The values in this table come from PBE+D3(BJ) calculations in the unnamed code and cover the Poisson's ratio and elastic constant C33 of 16 crystals of space group R3m.

```
crystal     Poisson's ratio  C33 (GPa)
MoTeSe               0.2016         61
Ga2TeSe              0.2475         34
ZnSnSe2              0.2791         36
BiSbTe3              0.2391         51
Mo2TeSeS2            0.2156         64
Sb2Te2S              0.2468         50
Al2TeSe              0.2491         34
Zn2NCl               0.3400         52
ReTeS                0.3113         65
KYI2F2               0.3538         42
La4Te3S3             0.3177         35
In8TeSe6S            0.2600         32
Ga2In2Te3S           0.2548         37
LuTlAsCl             0.2601         26
ScSbTe2S             0.2426         50
GaInSe3              0.2890         46
```

The highest elastic constant C33 belongs to ReTeS (65 GPa), the lowest to LuTlAsCl (26 GPa). Across these crystals, knowing the Poisson's ratio tells little about the elastic constant C33.